Silicon-doped crystals that contain arsenic: density of states near the Fermi level and substitution energy

Here we look at 10 silicon-doped crystals that contain arsenic. Their density of states near the Fermi level and substitution energy were calculated with PBE, using VASP 6.6.1, and are collected in the table.

| crystal | crystal structure | defect | DOS within 0.4 eV of the Fermi level (states/eV per atom) | substitution energy (eV) |
|---|---|---|---|---|
| Cu3AsSe4 | I-42m | Si-doped, cell of 32 atoms | 0.43 | -1.1 |
| CdPd5As | P4/mmm | Si-doped, cell of 28 atoms | 0.41 | -0.6 |
| CrNiAs | P-62m | Si-doped, cell of 27 atoms | 0.61 | -0.5 |
| GaAs | NiAs type | Si-doped, cell of 36 atoms | 0.46 | 0.3 |
| CaAl2InAs | P3m1 | Si-doped, cell of 30 atoms | 0.37 | 0.5 |
| Nb4AsP3 | Pmm2 | Si-doped, cell of 32 atoms | 0.33 | 0.8 |
| Ga6SbAs3PN | Cm | Si-doped, cell of 48 atoms | 0.10 | 1.0 |
| GaIn2SbAs2 | P3m1 | Si-doped, cell of 24 atoms | 0.15 | 1.1 |
| NaSn2As2 | R-3m | Si-doped, cell of 35 atoms | 0.31 | 1.4 |
| Li2Mg3As2S | P4/mmm | Si-doped, cell of 32 atoms | 0.21 | 1.9 |

The density of states near the Fermi level ranges from 0.10 states/eV per atom for Si-doped Ga6SbAs3PN up to 0.61 states/eV per atom for Si-doped CrNiAs. Crystals with a higher density of states near the Fermi level mostly have a lower substitution energy.

Not every pair follows this. Although Si-doped CrNiAs has a higher density of states near the Fermi level than Si-doped Cu3AsSe4 (0.61 states/eV per atom against 0.43 states/eV per atom), its substitution energy is higher (-0.5 eV against -1.1 eV). The 3 crystals that contain gallium have a mean density of states near the Fermi level of 0.24 states/eV per atom. The others have a mean of 0.38 states/eV per atom. The defect energies assume that atoms are exchanged with the pure elements, and the defects carry no charge.